Comparing minimum direct gap and layer spacing across sheets that contain antimony

For 9 sheets that contain antimony, the minimum direct gap and layer spacing were calculated with r2SCAN+D3(BJ). The calculations were done in the unnamed code. The table shows the results.

```json
[
  {"crystal": "ScSbTe2Se", "form": "2 layers", "minimum direct gap (eV)": 0.53, "layer spacing (Å)": 10.034},
  {"crystal": "Bi2Sb2Te5Se", "form": "3 layers", "minimum direct gap (eV)": 0.56, "layer spacing (Å)": 10.367},
  {"crystal": "Sb2Te3", "form": "2 layers", "minimum direct gap (eV)": 0.63, "layer spacing (Å)": 10.355},
  {"crystal": "Bi2Sb4Te9", "form": "2 layers", "minimum direct gap (eV)": 0.71, "layer spacing (Å)": 10.439},
  {"crystal": "Bi3SbTe6", "form": "2 layers", "minimum direct gap (eV)": 0.83, "layer spacing (Å)": 10.506},
  {"crystal": "Bi5SbTe9", "form": "2 layers", "minimum direct gap (eV)": 0.84, "layer spacing (Å)": 10.489},
  {"crystal": "BiSbTeSe2", "form": "parallel, Se over Se", "minimum direct gap (eV)": 1.17, "layer spacing (Å)": 10.884},
  {"crystal": "SbS2", "form": "4 layers", "minimum direct gap (eV)": 1.21, "layer spacing (Å)": 5.204},
  {"crystal": "SbSe2", "form": "2 layers", "minimum direct gap (eV)": 1.51, "layer spacing (Å)": 5.173}
]
```

Knowing the minimum direct gap of a crystal in this table does not help much to guess its layer spacing. The table spans values of the minimum direct gap from 0.53 eV to 1.51 eV. The top value is found for SbSe2. The bottom value is found for ScSbTe2Se.